### Calculated maximum atomic spin moment and gap between filled and empty levels for point defects in crystals that contain oxygen

Here we list maximum atomic spin moment and gap between filled and empty levels for 8 point defects in crystals that contain oxygen. The calculations used HSE06 and were run in the unnamed code. The crystal structures were relaxed with LDA before these calculations.

| crystal | crystal structure | defect | max. spin moment of an atom (μB) | gap between filled and empty levels (eV) |
|---|---|---|---|---|
| Ba2TiSnO6 | Fm-3m | Sn vacancy, cell of 39 atoms | 0.4 | 0.00 |
| BaTiO3 | Amm2 | Ti vacancy, +2.4% biaxial strain in the (001) plane, cell of 29 atoms | 0.5 | 0.00 |
| Ti2NbVO8 | Cm | Zr-doped, cell of 36 atoms | 1.4 | 1.15 |
| ScZnInO4 | R3m | Sc vacancy, cell of 27 atoms | 0.4 | 0.14 |
| La3LuO6 | Cm | La vacancy (site 3 of 3), cell of 29 atoms | 0.5 | 0.89 |
| YScAl2O6 | R3 | Ge-doped, cell of 40 atoms | 0.2 | 1.70 |
| AlInO3 | R3c | Al vacancy, cell of 39 atoms | 0.5 | 0.34 |
| La3YO6 | Cm | La vacancy (site 2 of 3), cell of 29 atoms | 0.7 | 0.14 |

The maximum atomic spin moment is largest for Zr-doped Ti2NbVO8 and smallest for Ge-doped YScAl2O6. The values are 1.4 μB and 0.2 μB. In this table, the gap between filled and empty levels says little about the maximum atomic spin moment. The 3 crystals that contain titanium have a mean maximum atomic spin moment of 0.8 μB. The others have a mean of 0.5 μB.